### Maximum atomic spin moment, distance to the site's neighbours and change in volume per atom in a set of selenium-doped crystals

This table collects PBEsol results for the maximum atomic spin moment, distance to the site's neighbours and change in volume per atom of 8 selenium-doped crystals. I performed the calculations with the unnamed plane-wave code.

| crystal | crystal structure | defect | max. spin moment of an atom (μB) | mean distance to neighbours (Å) | change in volume (%) |
|---|---|---|---|---|---|
| BaMn2P2 | I4/mmm | Se-doped, cell of 25 atoms | 1.4 | 2.343 | 0.7 |
| MnHg2S3 | I-4m2 | Se-doped, cell of 24 atoms | 3.8 | 2.553 | 1.2 |
| KCl | Immm | Se-doped, −1% biaxial strain in the (110) plane, cell of 32 atoms | 0.7 | 3.213 | 1.2 |
| K2PtCl4 | P4/mmm | Se-doped, cell of 28 atoms | 0.3 | 2.334 | 1.3 |
| GaN | zinc blende | Se-doped, cell of 32 atoms | 0.3 | 2.191 | 2.3 |
| MgO | rock salt | Se-doped, cell of 54 atoms | 0.7 | 2.290 | 2.6 |
| Mg2PN3 | Cmc2_1 | Se-doped, cell of 36 atoms | 0.1 | 2.231 | 6.8 |
| MnB2 | P6/mmm | Se-doped, cell of 24 atoms | 2.1 | 1.981 | 9.4 |

At the upper end of the change in volume per atom values lies Se-doped MnB2 with 9.4 %. At the lower end lies Se-doped BaMn2P2 with 0.7 %. A larger distance to the site's neighbours mostly goes along with a smaller change in volume per atom in this set. Compare Se-doped KCl and Se-doped BaMn2P2. The distance to the site's neighbours of Se-doped KCl is larger (3.213 Å against 2.343 Å), but its change in volume per atom is larger (1.2 % against 0.7 %), contrary to the tendency. I find a similar distance to the site's neighbours for Se-doped GaN and Se-doped Mg2PN3, 2.191 Å against 2.231 Å, while the change in volume per atom separates them clearly, 2.3 % against 6.8 %.